# Band gap, effective electron mass and formation energy for a set of crystals of space group C2/m

Calculations with r2SCAN in VASP have given us the band gap, effective electron mass and formation energy of 11 crystals of space group C2/m, which are set out in the table below.

```json
[
  {"crystal": "YAlIn2N4", "band gap (eV)": 1.472, "electron mass (mₑ)": 0.163, "formation energy (eV/atom)": -0.702},
  {"crystal": "Ge3PbO8", "band gap (eV)": 0.986, "electron mass (mₑ)": 0.191, "formation energy (eV/atom)": -1.576},
  {"crystal": "Ca6Si2SO", "band gap (eV)": 0.892, "electron mass (mₑ)": 0.265, "formation energy (eV/atom)": -1.357},
  {"crystal": "HfGe3O8", "band gap (eV)": 2.733, "electron mass (mₑ)": 0.311, "formation energy (eV/atom)": -2.310},
  {"crystal": "YSc2AlN4", "band gap (eV)": 0.766, "electron mass (mₑ)": 0.322, "formation energy (eV/atom)": -1.803},
  {"crystal": "Y2ScAl2InN6", "band gap (eV)": 1.477, "electron mass (mₑ)": 0.442, "formation energy (eV/atom)": -1.326},
  {"crystal": "AlGaS3", "band gap (eV)": 2.089, "electron mass (mₑ)": 0.474, "formation energy (eV/atom)": -1.005},
  {"crystal": "HfSi3O8", "band gap (eV)": 4.120, "electron mass (mₑ)": 0.970, "formation energy (eV/atom)": -3.025},
  {"crystal": "Mg6CdHgF16", "band gap (eV)": 3.985, "electron mass (mₑ)": 1.018, "formation energy (eV/atom)": -3.378},
  {"crystal": "NbGaO4", "band gap (eV)": 4.035, "electron mass (mₑ)": 1.765, "formation energy (eV/atom)": -2.614},
  {"crystal": "Na3In2CoO6", "band gap (eV)": 2.115, "electron mass (mₑ)": 3.682, "formation energy (eV/atom)": -1.768}
]
```

- Looking across the table, the band gap and the effective electron mass mostly move together, so that a larger band gap usually comes with a larger effective electron mass.
- Against this trend, YAlIn2N4 combines a larger band gap than YSc2AlN4 (1.472 eV versus 0.766 eV) with an effective electron mass that is smaller (0.163 mₑ versus 0.322 mₑ).
- Another pair that departs from the tendency is HfSi3O8 and Na3In2CoO6. Although the band gap of HfSi3O8 is larger, at 4.120 eV compared with 2.115 eV, its effective electron mass is smaller, with 0.970 mₑ against 3.682 mₑ for Na3In2CoO6.
- The largest effective electron mass in the table belongs to Na3In2CoO6 (3.682 mₑ), and the smallest to YAlIn2N4 (0.163 mₑ).